## Bulk modulus, density and estimated Vickers hardness of crystals that contain silicon

Below you find the bulk modulus, density and estimated Vickers hardness of 13 crystals that contain silicon. None of these values were measured. They were calculated with MACE-MPA-0 in MACE.

| crystal | structure | bulk modulus (GPa) | density (g/cm³) | estimated Vickers hardness (GPa) |
|---|---|---|---|---|
| Si2Ge3Sn | Cm | 63.17 | 4.5 | 4.51 |
| Si3Ge3Sn2 | Pc | 63.89 | 4.5 | 4.72 |
| Si7Ge7SnC | R3m | 64.85 | 4.1 | 4.81 |
| Si5Ge4Sn3 | P31m | 66.33 | 4.4 | 4.78 |
| Si5GeSn2 | Cmm2 | 69.35 | 3.9 | 4.57 |
| Si9GeSn2 | P31m | 76.30 | 3.4 | 5.79 |
| Si5Sn | P2/m | 76.59 | 3.2 | 5.69 |
| Si5Ge3 | P-43m | 77.28 | 3.5 | 6.68 |
| Si18GeSn | Cm | 83.05 | 2.7 | 6.74 |
| Si3Sn3N8 | Pm | 137.38 | 4.8 | 7.86 |
| SiSn2C3 | Cmc2_1 | 148.74 | 5.9 | 11.25 |
| SiGe4C5 | Cm | 165.55 | 5.2 | 13.21 |
| Ge2SiN4 | spinel | 230.12 | 5.7 | 29.34 |

Now compare the estimated Vickers hardness with the bulk modulus. Crystals with a higher estimated Vickers hardness mostly have a higher bulk modulus as well. This is a tendency, not a strict rule. Be careful with this trend. For Si7Ge7SnC, the estimated Vickers hardness is 4.81 GPa and the bulk modulus is 64.85 GPa. For Si5GeSn2, the estimated Vickers hardness is 4.57 GPa and the bulk modulus is 69.35 GPa. Here the higher estimated Vickers hardness comes with a bulk modulus that is lower.